Here are calculated values for 9 crystals that contain rubidium, covering transverse speed of sound, elastic constant C44 and bulk modulus, obtained with MACE-MPA-0 using MACE 0.3.16.

| crystal | structure | transverse speed of sound (km/s) | C44 (GPa) | bulk modulus (GPa) |
|---|---|---|---|---|
| RbAsO3 | cubic perovskite | 3.9 | 105.44 | 100.7 |
| Rb2TaNbO6 | P4/mmm | 4.1 | 102.18 | 168.9 |
| RbOs2S6 | Fd-3m | 2.2 | 28.83 | 62.2 |
| RbScSiO4 | P6_3 | 2.8 | 19.31 | 38.2 |
| RbOs2Se6 | Fd-3m | 1.6 | 15.37 | 37.8 |
| RbGaTe2 | P6_3/mmc | 1.6 | 15.27 | 27.3 |
| RbPb2AsBr2 | P-6m2 | 1.4 | 13.45 | 23.8 |
| Rb5Sr2As3 | I4/mmm | 1.7 | 8.41 | 17.0 |
| Rb3I2Br | P-3m1 | 1.2 | 7.04 | 10.4 |

As a rough rule in this table, the bulk modulus is higher for crystals whose elastic constant C44 is higher, although not every pair follows it. One pair that goes against the trend is RbAsO3 and Rb2TaNbO6. The elastic constant C44 is 105.44 GPa for RbAsO3 and 102.18 GPa for Rb2TaNbO6, while the bulk modulus is 100.7 GPa and 168.9 GPa, so the bulk modulus of RbAsO3 is lower despite its higher elastic constant C44.

For the 3 crystals that contain oxygen, the mean bulk modulus is 102.6 GPa. The rest of the table averages 29.8 GPa. The bulk modulus spans from 10.4 GPa for Rb3I2Br up to 168.9 GPa for Rb2TaNbO6.